### Survey of crystals with the rock-salt structure: longitudinal speed of sound, lattice parameter a, transverse speed of sound and formation energy

The table lists the longitudinal speed of sound, lattice parameter a, transverse speed of sound and formation energy of 7 crystals with the rock-salt structure, all calculated with rev-vdW-DF2 in CP2K.

| crystal | longitudinal speed of sound (km/s) | a (Å) | transverse speed of sound (km/s) | formation energy (eV/atom) |
|---|---|---|---|---|
| ScN | 9.88 | 4.496 | 6.1 | -2.2171 |
| ZrC | 8.32 | 4.689 | 5.0 | -1.0035 |
| ZrN | 8.04 | 4.596 | 4.6 | -1.9621 |
| NaH | 6.47 | 4.814 | 4.1 | -0.2576 |
| InN | 5.94 | 4.719 | 3.4 | 0.1534 |
| NaF | 5.54 | 4.655 | 3.4 | -2.8049 |
| InSe | 3.45 | 5.918 | 1.6 | -0.4733 |

Of all entries, InN shows the highest formation energy and NaF the lowest formation energy. In general, the lattice parameter a is larger where the formation energy is higher, though not in every case. The tendency does not hold for InN and InSe. The formation energy of InN is higher (0.1534 eV/atom against -0.4733 eV/atom), but its lattice parameter a is smaller (4.719 Å against 5.918 Å).